### Table of longitudinal speed of sound, density and elastic constant C13, crystals of space group I-42m

The table holds calculated longitudinal speed of sound, density and elastic constant C13 of 14 crystals of space group I-42m. Method: PET-OMAD-S. Program: UPET.

```
crystal	longitudinal speed of sound (km/s)	density (g/cm³)	C13 (GPa)
Ga2HgTe4	2.8	6.5	23.33
Cs3TaO8	2.9	5.3	16.99
Rb3TaO8	3.2	4.7	20.33
Cu2HgGeTe4	3.4	6.7	43.81
NbCu3Te4	3.5	6.2	56.03
Ga4Bi2SbP	3.6	6.4	38.46
In4SbAs2P	4.0	5.5	42.78
Ag3PS4	4.2	4.8	56.44
SrCu2SiS4	4.7	4.0	54.16
Al4Sb3As	4.8	4.1	40.54
Al4SbAs3	5.3	3.9	46.71
Al4SbAsP2	6.0	3.3	52.47
Al4AsP3	7.0	2.7	60.48
InB3P4	7.8	3.9	87.90
```

A higher elastic constant C13 mostly goes with a higher longitudinal speed of sound. NbCu3Te4 and Al4Sb3As break the trend. The elastic constant C13 is higher for NbCu3Te4 (56.03 GPa) than for Al4Sb3As (40.54 GPa). The longitudinal speed of sound is lower for NbCu3Te4 (3.5 km/s) than for Al4Sb3As (4.8 km/s).